A table of hydrogen vacancies with their maximum atomic spin moment, outward shift of the neighbours and gap between filled and empty levels

For this exercise, the maximum atomic spin moment, outward shift of the neighbours and gap between filled and empty levels of 11 hydrogen vacancies were calculated with PBEsol, using the unnamed plane-wave code, and collected in the table below.

| crystal | crystal structure | defect | max. spin moment of an atom (μB) | mean outward shift of neighbours (Å) | gap between filled and empty levels (eV) |
|---|---|---|---|---|---|
| HC2N3 | Cmc2_1 | H vacancy, cell of 47 atoms | 0.4 | 0.067 | 0.363 |
| MgH2 | Imma | H vacancy (2-fold site), cell of 71 atoms | 0.0 | −0.123 | 1.031 |
| PH4F | P6_3mc | H vacancy (next to 1 P), cell of 35 atoms | 0.1 | −0.075 | 1.687 |
| CdHClO | P6_3mc | H vacancy, cell of 31 atoms | 0.7 | 0.095 | 0.143 |
| Rb3KH2F2 | I4/mmm | H vacancy, cell of 31 atoms | 0.0 | 0.065 | 0.627 |
| CsRb3H4 | Pm-3m | H vacancy (next to 2 Cs and 4 Rb), cell of 31 atoms | 0.0 | 0.115 | 0.000 |
| LiH3C3N3ClO3 | R3m | H vacancy, cell of 27 atoms | 0.4 | −0.367 | 0.692 |
| Ca2AsH | P4/mmm | H vacancy, cell of 31 atoms | 0.0 | 0.042 | 0.000 |
| LiH | rock salt | H vacancy, cell of 53 atoms | 0.0 | 0.053 | 0.512 |
| ZnH2O2 | – | H vacancy, sheet, cell of 34 atoms | 0.3 | 0.109 | 0.000 |
| LiH2N | I-4 | H vacancy (site 1 of 2), cell of 63 atoms | 0.2 | 0.030 | 0.552 |

- Crystals with a larger outward shift of the neighbours mostly had a smaller gap between filled and empty levels, though the tendency was not strict.
- For the H vacancy in HC2N3 compared with the H vacancy in Ca2AsH, the tendency was reversed. The outward shift of the neighbours was 0.067 Å against 0.042 Å, while the gap between filled and empty levels was 0.363 eV against 0.000 eV, so the H vacancy in HC2N3 had the larger outward shift of the neighbours and still the larger gap between filled and empty levels.
- Likewise, the H vacancy in PH4F did not follow the pattern. Its outward shift of the neighbours was −0.075 Å, larger than the −0.367 Å of the H vacancy in LiH3C3N3ClO3, while its gap between filled and empty levels was 1.687 eV and thus larger than the 0.692 eV found for the H vacancy in LiH3C3N3ClO3.